**Volume per atom and density in crystals of two elements, calculated values**

The volume per atom and density shown for these 10 crystals of two elements come from PBE calculations run in the unnamed plane-wave code. Mean atomic masses come from the chemical formulas, not from the calculations.

```
crystal	volume per atom (Å³)	density (g/cm³)	mean atomic mass (u)
Ba3Sn (Cu3Au type)	43.5	5.1	133
In2Te3 (Imm2)	38.7	5.3	122
Ge2Sn (P6_3mc)	23.7	6.2	88
KZr (Pmma)	39.2	2.8	65
HgSi4 (P4/mmm)	18.1	5.7	63
Y3F2 (I4/mmm)	22.7	4.5	61
SnO2 (F-43m)	20.4	4.1	50
RuSi6 (Fmm2)	14.9	4.3	39
GaH2 (P6/mmm)	8.4	4.8	24
Si2C (CdI2 type)	10.8	3.5	23
```

The mean atomic mass and the volume per atom mostly rise together across the table. In2Te3 runs against this: its mean atomic mass is higher than that of KZr (122 u against 65 u), yet its volume per atom is smaller (38.7 Å³ against 39.2 Å³). The volume per atom ranges from 8.4 Å³ for GaH2 to 43.5 Å³ for Ba3Sn. Crystals that contain silicon, 3 in number, average 14.6 Å³ in volume per atom. The remaining ones average 28.1 Å³.